Calculated with PBEsol in SIESTA, the densities of states near the Fermi level of 12 crystals of space group I4/mmm that contain oxygen are summarized in the following table. The crystal structures used here had previously been relaxed with r2SCAN. From the formula alone, the mean atomic mass is fixed, so it is not a computed result.

```
crystal        DOS within 0.2 eV of the Fermi level (states/eV per atom)  mean atomic mass (u)
MgAl2O4                                                             0.08                  20.3
Sc2NiO4                                                             0.20                  30.4
Ca2CuCl2O2                                                          0.13                  35.2
Ga2NiO4                                                             0.29                  37.4
Y2NiO4                                                              0.22                  42.9
MgIn2O4                                                             0.14                  45.4
La2NiO4                                                             0.23                  57.2
Ba2Fe2H2Se2O                                                        0.34                  62.5
Ba2Fe2Se2OF2                                                        0.34                  66.5
Ba2Fe2Se2Cl2O                                                       0.40                  70.1
La2YO2                                                              1.40                  79.7
Ba2Fe2Se2Br2O                                                       0.53                  80.0
```

Of all entries, La2YO2 has the highest density of states near the Fermi level (1.40 states/eV per atom) and MgAl2O4 the lowest (0.08 states/eV per atom). Crystals with a higher density of states near the Fermi level tend to have a higher mean atomic mass as well. One departure from this trend involves Ga2NiO4 and MgIn2O4: although the density of states near the Fermi level of Ga2NiO4 is higher (0.29 states/eV per atom versus 0.14 states/eV per atom), its mean atomic mass, 37.4 u, is lower than that of MgIn2O4, 45.4 u. For Sc2NiO4 0.20 states/eV per atom, Y2NiO4 0.22 states/eV per atom, La2NiO4 0.23 states/eV per atom, each step down the group raises the density of states near the Fermi level.